# Films that contain magnesium: mean nearest-neighbour distance, surface energy and band gap

The table below lists the mean nearest-neighbour distance, surface energy and band gap of 9 films that contain magnesium, all calculated with PBE in VASP.

```
crystal,crystal structure,film,mean nearest-neighbour distance (Å),surface energy (J/m²),band gap (eV)
MgTa2O6(100),P4_2/mnm,4.8 Å,1.89,0.967,3.3
Mg2ZnO3(010),C2/m,13.6 Å,2.08,1.768,1.6
MgCdO2(110),P4/mmm,6.9 Å,2.19,0.476,0.4
MgZnSe2(11-20),P3m1,10.4 Å,2.48,0.343,2.2
Mg2ZnHgTe4(11-20),R3m,4.6 Å,2.70,0.183,2.1
Mg2Zn(101),I4/mmm,6.2 Å,2.83,0.798,0.0
KMgAs(100),P4/nmm,9.2 Å,2.88,0.494,0.9
LiMg2(10-10),R32,9.5 Å,3.05,0.674,0.0
Na2MgPb(10-10),P6_3/mmc,13.4 Å,3.11,0.574,0.0
```

Of all the crystals in the table, Mg2ZnO3(010) has the highest surface energy, 1.768 J/m², and Mg2ZnHgTe4(11-20) the lowest, 0.183 J/m². One looks in vain here for a clear link between the surface energy and the mean nearest-neighbour distance. The 3 crystals that contain oxygen have a mean surface energy of 1.070 J/m², the others one of 0.511 J/m².